Calculated mean nearest-neighbour distance and formation energy of crystals of space group Imm2

For this part of the work we calculated the mean nearest-neighbour distance and formation energy of 10 crystals of space group Imm2, using PET-OMAD-S as implemented in UPET, and the results are collected in the table below.

```
crystal	mean nearest-neighbour distance (Å)	formation energy (eV/atom)
In2AsP	2.7427	-0.030
Ir3Ru	2.6749	0.017
SrTiGa2Pt2	2.6388	-0.646
W4Si7Ge	2.5889	-0.385
Si2Ge3Sn	2.4309	0.039
YScGaN3	2.1895	-1.273
Ti2Ta2NbC5	2.1745	-0.823
Hf3Pb3N8	2.1525	-0.356
Ti2Mo2CN	2.0342	-0.739
SiC2	1.6804	0.169
```

Among these crystals, In2AsP has the largest mean nearest-neighbour distance, at 2.7427 Å, while SiC2 has the smallest, at 1.6804 Å. No consistent trend links the formation energy to the mean nearest-neighbour distance across these crystals. Ir3Ru and SrTiGa2Pt2 have almost the same mean nearest-neighbour distance (2.6749 Å and 2.6388 Å), yet their formation energy differs clearly, at 0.017 eV/atom and -0.646 eV/atom.